## Longitudinal speed of sound, Poisson's ratio and volume per atom for crystals with the cubic perovskite structure

Listed: 9 crystals with the cubic perovskite structure, with their longitudinal speed of sound, Poisson's ratio and volume per atom from PBE calculations in ABINIT.

| crystal | longitudinal speed of sound (km/s) | Poisson's ratio | volume per atom (Å³) |
|---|---|---|---|
| BaTiO3 | 7.168 | 0.230 | 13.09 |
| BaZrO3 | 6.704 | 0.243 | 15.16 |
| BaTaO3 | 5.880 | 0.277 | 13.96 |
| CsSrI3 | 2.392 | 0.298 | 54.14 |
| TiGeO3 | 7.814 | 0.300 | 11.67 |
| CsPbI3 | 2.266 | 0.307 | 52.68 |
| RbPbI3 | 2.317 | 0.317 | 52.20 |
| NaZnF3 | 5.579 | 0.324 | 13.27 |
| CsBaI3 | 2.217 | 0.327 | 61.71 |

Longitudinal speed of sound and volume per atom mostly run opposite: a higher longitudinal speed of sound usually means a smaller volume per atom. Counterexample: BaZrO3 and NaZnF3. Longitudinal speed of sound: 6.704 km/s and 5.579 km/s. Volume per atom: 15.16 Å³ and 13.27 Å³. So BaZrO3 has the higher longitudinal speed of sound and yet the larger volume per atom. The 4 crystals that contain iodine have a mean volume per atom of 55.18 Å³, the others one of 13.43 Å³. Range of the volume per atom: from 11.67 Å³ for TiGeO3 to 61.71 Å³ for CsBaI3.